**Bismuth-doped crystals: calculated substitution energy, change in volume per atom and distance to the site's neighbours**

Using UPET with PET-OMat-S+D3(BJ), I obtained substitution energy, change in volume per atom and distance to the site's neighbours for 15 bismuth-doped crystals. These are listed in the table.

| crystal | crystal structure | defect | substitution energy (eV) | change in volume (%) | mean distance to neighbours (Å) |
|---|---|---|---|---|---|
| As2Te3 | R-3m | Bi-doped, cell of 35 atoms | −0.22 | 1.8 | 3.073 |
| SiPbC2 | R3m | Bi-doped, −1% biaxial strain in the (0001) plane, cell of 28 atoms | 0.31 | 0.3 | 2.224 |
| GeSn3Se8 | P-3m1 | Bi-doped, cell of 36 atoms | 0.81 | 0.2 | 2.864 |
| PbI2 | P6_3mc | Bi-doped, cell of 24 atoms | 1.42 | −0.7 | 3.130 |
| WMo3Se7S | P3m1 | Bi-doped, cell of 36 atoms | 1.74 | 1.3 | 2.852 |
| WSe2 | P6_3/mmc | Bi-doped, +2.4% biaxial strain in the (0001) plane, cell of 24 atoms | 1.90 | 1.7 | 2.850 |
| MoS2 | P6_3/mmc | Bi-doped, cell of 24 atoms | 2.05 | 2.8 | 2.844 |
| MgTe | R3m | Bi-doped, cell of 42 atoms | 2.28 | 0.5 | 2.765 |
| GaS | P6_3/mmc | Bi-doped, cell of 32 atoms | 2.83 | 3.9 | 2.709 |
| MoSe2 | P6_3/mmc | Bi-doped, +3% biaxial strain in the (0001) plane, cell of 24 atoms | 4.23 | 1.4 | 2.806 |
| WMoSe4 | P-6m2 | Bi-doped, +2.4% biaxial strain in the (0001) plane, cell of 24 atoms | 4.36 | 1.6 | 2.805 |
| Hf5Se4S6 | P3m1 | Bi-doped, cell of 45 atoms | 4.69 | 1.2 | 2.739 |
| ZrTiO4 | I-4m2 | Bi-doped, −1% biaxial strain in the (001) plane, cell of 30 atoms | 6.94 | 3.9 | 2.216 |
| TiSnF8 | Cmmm | Bi-doped, cell of 40 atoms | 6.94 | 5.2 | 2.169 |
| CaF2 | fluorite | Bi-doped, cell of 24 atoms | 7.48 | 3.9 | 2.509 |

In most cases a higher substitution energy goes along with a smaller distance to the site's neighbours. Bi-doped MoSe2 and Bi-doped SiPbC2 are an exception. Bi-doped MoSe2 has the higher substitution energy (4.23 eV against 0.31 eV). Yet its distance to the site's neighbours is larger, at 2.806 Å against 2.224 Å. The highest substitution energy in the table belongs to Bi-doped CaF2 (7.48 eV), the lowest to Bi-doped As2Te3 (−0.22 eV). I treat the defects as neutral and give their energies for exchange of atoms with the pure elements.